In this section we turn to 20 crystals that contain oxygen, whose minimum direct gap and density were calculated with r2SCAN+rVV10 using VASP and are set out in the table below.

```
crystal	structure	minimum direct gap (eV)	density (g/cm³)
SiSnPb2O8	Immm	0.40	8.047
BaO	NiAs type	2.87	6.294
BaO2	I4/mmm	2.60	5.600
CdPbO2	P4mm	1.88	8.532
WO3	P-42_1m	1.59	6.928
InHO2	Pmn2_1	2.57	6.168
NaSn2BiO6	P4/mmm	3.62	7.241
PbZrO3	cubic perovskite	2.84	8.039
Ba2SO	P4/mmm	1.92	4.857
ZnSnO2	P4mm	2.11	5.396
SrSnO3	cubic perovskite	3.07	6.340
ZrHf3O8	P-4m2	4.95	9.564
SnO2	Pbcn	2.10	7.085
SiPb5O8	P-1	2.66	9.179
BaTi2PbO6	Amm2	2.68	7.060
SiO2	rutile	6.52	4.285
CaLaAlO4	I4mm	3.85	5.341
LaAlO3	cubic perovskite	4.11	6.598
CdTiO3	Pna2_1	2.66	6.298
Ce2ZrO6	P-3m1	2.08	6.904
```

The minimum direct gap and the density of these crystals do not appear to be related in any clear way. The highest density in the table belongs to ZrHf3O8 and the lowest to SiO2, the two values being 9.564 g/cm³ and 4.285 g/cm³.